The table below lists the substitution energy and change in volume per atom of 11 niobium-doped crystals, calculated with PET-OMat-S in UPET 0.3.1.

| crystal | crystal structure | defect | substitution energy (eV) | change in volume (%) |
|---|---|---|---|---|
| TaW | P2/m | Nb-doped, cell of 32 atoms | 0.09 | 0.0 |
| RuMo | WC type | Nb-doped, cell of 36 atoms | −0.02 | 0.5 |
| PbO2 | Pa-3 | Nb-doped, cell of 48 atoms | −6.10 | −1.0 |
| TaNi3 | Pmmn | Nb-doped, cell of 32 atoms | 0.28 | 0.1 |
| W2MoSi6 | Fmmm | Nb-doped, cell of 27 atoms | −0.40 | 0.9 |
| ZrO2 | Ccce | Nb-doped, +2% biaxial strain in the (110) plane, cell of 24 atoms | 3.41 | −0.3 |
| BaSnO3 | cubic perovskite | Nb-doped, cell of 35 atoms | −3.74 | 0.1 |
| ZrTi3O8 | Pm | Nb-doped, cell of 24 atoms | 1.77 | 2.8 |
| TiSi | Cmmm | Nb-doped, +1.2% biaxial strain in the (100) plane, cell of 32 atoms | 0.52 | 0.1 |
| TiO2 | I4/m | Nb-doped, cell of 36 atoms | 1.57 | 1.4 |
| Hf2SiGeO8 | I-4 | Nb-doped, cell of 24 atoms | 4.02 | −0.5 |

Substitution energy ranges from −6.10 eV for Nb-doped PbO2 up to 4.02 eV for Nb-doped Hf2SiGeO8. In this set, knowing the substitution energy of a crystal says little about its change in volume per atom.

Energies are for neutral defects, with the pure elements as the source and sink of atoms.